The table below lists the mean nearest-neighbour distance, band gap and formation energy of 7 crystals that contain magnesium, all of which were calculated with LDA in SIESTA.

```
crystal	structure	mean nearest-neighbour distance (Å)	band gap (eV)	formation energy (eV/atom)
Mg2In2HgPb	Pm	2.9799	0.000	-0.1270
Mg3ZnPt3Sn	Pmm2	2.7291	0.000	-0.4345
MgSnI2O2	Pmm2	2.3459	0.000	-1.8432
Mg3ZnO4	C2/c	2.0863	3.519	-2.8135
MgCd3Cu2O6	P31m	1.9900	0.000	-1.2240
MgCdWMoO8	P2	1.8815	2.507	-2.4284
MgSiO3	Cmcm	1.8359	5.271	-3.1712
```

The formation energy and the band gap broadly move in opposite directions, so that crystals whose formation energy is higher usually have a smaller band gap. Of all the crystals listed, Mg2In2HgPb shows the highest formation energy (-0.1270 eV/atom) and MgSiO3 the lowest (-3.1712 eV/atom).